## Summary of minimum optical phonon frequency, volume per atom and effective electron mass for crystals of space group C2/c

For 8 crystals of space group C2/c, the minimum optical phonon frequency, volume per atom and effective electron mass were calculated with r2SCAN in the unnamed plane-wave code. The results are given in the following table.

```
crystal   min. optical phonon at Γ (cm⁻¹)  volume per atom (Å³)  electron mass (mₑ)
ThTi2O6                              76.2                  12.2               3.017
YBiO4                                96.5                  13.2               0.358
Ca2In2O5                           -173.4                  13.7               0.256
VAg3O4                               38.7                  14.4               1.475
LaBiO4                               92.5                  14.9               0.423
AgBiO2                               38.2                  15.7               0.557
Ta2S5                                48.3                  21.9               0.284
Sr3Si2P4                             68.0                  25.1               0.408
```

At 3.017 mₑ, the effective electron mass of ThTi2O6 is the largest in this set. That of Ca2In2O5, at 0.256 mₑ, is the smallest. Comparing effective electron mass with volume per atom across the table does not reveal a consistent trend. Where a frequency in this table is negative, it represents an imaginary mode. A structure with such a mode is not stable in this form.